Crystals that contain cadmium: Poisson's ratio, density, elastic constant C33 and elastic constant C11

Below are calculated values of the Poisson's ratio, density, elastic constant C33 and elastic constant C11 for 10 crystals that contain cadmium. The method throughout was Stillinger-Weber, run in LAMMPS 22 Jul 2025.

| crystal | Poisson's ratio | density (g/cm³) | C33 (GPa) | C11 (GPa) |
|---|---|---|---|---|
| CdHg4Te5 (I-4m2) | 0.34 | 7.639 | 57.85 | 65 |
| ZnCdTe2 (I-42d) | 0.31 | 5.787 | 71.00 | 69 |
| Zn2CdHg3Se6 (P3m1) | 0.32 | 6.991 | 86.08 | 96 |
| Cd5HgSe4S2 (P3m1) | 0.26 | 5.905 | 104.28 | 100 |
| Cd2Hg2SeS3 (P3m1) | 0.29 | 6.471 | 107.66 | 103 |
| Zn6CdTe4Se3 (R3m) | 0.32 | 5.602 | 93.06 | 109 |
| Cd6TeS5 (P3m1) | 0.25 | 5.085 | 112.20 | 109 |
| Cd5Hg2S7 (R3m) | 0.26 | 5.653 | 118.66 | 114 |
| Zn3CdHgS5 (R3m) | 0.33 | 5.115 | 129.36 | 134 |
| Zn3Cd2TeS4 (R3m) | 0.33 | 4.818 | 122.57 | 153 |

For density, the extremes are CdHg4Te5 at 7.639 g/cm³ and Zn3Cd2TeS4 at 4.818 g/cm³, the former being the highest and the latter the lowest in the set. Where the elastic constant C11 is higher, the density is mostly lower, though not in every case. Cd2Hg2SeS3 goes against this: its elastic constant C11 is higher than that of ZnCdTe2 (103 GPa against 69 GPa), yet its density is higher (6.471 g/cm³ against 5.787 g/cm³). Of the crystals listed, 6 contain sulfur. Their mean density is 5.508 g/cm³, whilst the others come to 6.505 g/cm³.